Calculated volume per atom and formation energy for 15 crystals of space group R3m. Method: PET-MAD-S 1.6. Code: UPET. Mean atomic mass was taken from the chemical formula. No calculation involved.

```
crystal     volume per atom (Å³)  mean atomic mass (u)  formation energy (eV/atom)
YSc3InN5                  12.176                  40.9                      -1.696
GeC                       11.919                  42.3                       0.345
CdSiP2                    22.005                  50.6                      -0.063
Sn2C3                     14.371                  54.7                       1.347
SiGe3                     22.127                  61.5                       0.006
TaGaC2                    13.448                  68.7                       0.159
Ge4TeSe3                  25.335                  81.9                      -0.122
Ge3Sn                     26.127                  84.1                       0.048
GeSb2P2I2                 27.506                  90.3                       0.102
SiGeSn3                   29.555                  91.4                       0.088
Cd5Hg3SeS7                26.072                  91.7                      -0.597
Cd2AsI                    33.563                 106.7                      -0.402
Cd2TeSe                   32.022                 107.8                      -0.655
GaIn6Te6Se                29.017                 114.5                      -0.395
SiSn3Pb                   33.276                 118.3                       0.180
```

Volume per atom and formation energy do not follow each other here in any clear way. Sn2C3 has the highest formation energy in the table, 1.347 eV/atom. YSc3InN5 has the lowest, -1.696 eV/atom.